**Films that contain arsenic: surface energy, minimum direct gap, electron affinity and mean nearest-neighbour distance**

The surface energy, minimum direct gap, electron affinity and mean nearest-neighbour distance given here for 9 films that contain arsenic are calculated values, obtained with PBEsol in VASP.

```
crystal	crystal structure	film	surface energy (J/m²)	minimum direct gap (eV)	electron affinity (eV)	mean nearest-neighbour distance (Å)
AlGa2SbAs2(11-20)	P3m1	4.1 Å	0.50	1.62	3.7	2.4439
GaIn2AsN2(11-20)	P3m1	3.6 Å	0.34	1.52	3.8	2.0508
Al2GaAs2P(010)	Imm2	17.8 Å	0.84	1.46	4.4	2.3934
InAs(10-10)	wurtzite	3.7 Å	0.42	1.40	3.7	2.6001
In2SbAs(11-20)	P3m1	8.9 Å	0.38	0.96	4.0	2.6660
Ga2In3SbAs4(100)	Imm2	4.2 Å	0.46	0.94	4.0	2.5103
In2BAs3(11-20)	P3m1	8.0 Å	0.21	0.85	4.2	2.3328
Ga5SbAs2P2(100)	I-4m2	8.0 Å	0.69	0.68	4.1	2.4084
Ga2AsP(100)	Pmn2_1	5.9 Å	0.82	0.24	5.0	2.3656
```

In most cases, the minimum direct gap is smaller where the electron affinity is larger. The tendency is not followed by Al2GaAs2P(010) and Ga2In3SbAs4(100). Although the electron affinity of Al2GaAs2P(010) is larger (4.4 eV against 4.0 eV), its minimum direct gap is larger than that of Ga2In3SbAs4(100) (1.46 eV against 0.94 eV). Values of minimum direct gap extend from 0.24 eV, calculated for Ga2AsP(100), up to 1.62 eV, calculated for AlGa2SbAs2(11-20).